Crystals that contain aluminium: band gap, density and mean nearest-neighbour distance

Below are band gap, density and mean nearest-neighbour distance of 12 crystals that contain aluminium, calculated with PBE+D3 using VASP. Mean atomic masses are from the formulas, not from the runs.

| crystal | structure | band gap (eV) | density (g/cm³) | mean atomic mass (u) | mean nearest-neighbour distance (Å) |
|---|---|---|---|---|---|
| InAlSb2 | R3m | 0.3 | 4.923 | 96.33 | 2.7211 |
| Al4Te2SeS | P3m1 | 1.0 | 3.593 | 59.27 | 2.5247 |
| Al3InAs4 | P-43m | 1.3 | 4.215 | 61.93 | 2.4959 |
| Al3Ga2InAs6 | P31m | 0.7 | 4.522 | 65.40 | 2.4817 |
| Al4TeSe2S | P3m1 | 0.9 | 3.419 | 53.19 | 2.4795 |
| Al4As2S3 | P-6m2 | 0.0 | 3.323 | 39.33 | 2.4365 |
| Al4P2S3 | P-6m2 | 0.0 | 2.638 | 29.56 | 2.3901 |
| AlBP2 | P3m1 | 0.4 | 2.609 | 24.93 | 2.0843 |
| AlGaAsN | P3m1 | 0.0 | 4.602 | 46.41 | 2.0663 |
| Al2PN | P3m1 | 0.0 | 2.742 | 24.74 | 2.0270 |
| AlB3P4 | P-6m2 | 0.2 | 2.041 | 22.91 | 1.9856 |
| GaAlN2 | P-4m2 | 2.8 | 4.701 | 31.18 | 1.9122 |

A higher density usually goes with a higher mean atomic mass. GaAlN2 breaks the pattern relative to Al4Te2SeS, with a higher density (4.701 g/cm³ vs 3.593 g/cm³) but a lower mean atomic mass (31.18 u vs 59.27 u). The reason Al4Te2SeS comes out less dense than GaAlN2, despite heavier atoms, is its volume per atom of 27.391 Å³ against 11.014 Å³. Since density is mass per atom divided by volume per atom, the extra room outweighs the extra mass. AlGaAsN is likewise an exception. Compared with Al3InAs4, it has the higher density (4.602 g/cm³ against 4.215 g/cm³), while its mean atomic mass (46.41 u) is lower than that of Al3InAs4 (61.93 u). Density is mean atomic mass over volume per atom. The volume per atom is 24.399 Å³ for Al3InAs4 and 16.744 Å³ for AlGaAsN, and that difference is large enough to make Al3InAs4 less dense despite its heavier atoms. The 4 crystals that contain phosphorus have a mean density of 2.507 g/cm³, the others 4.162 g/cm³. The band gaps here are from PBE+D3, which typically gives values smaller than measured. Keep in mind that this type of calculation doesn't establish that every crystal listed can be made. Some are hypothetical.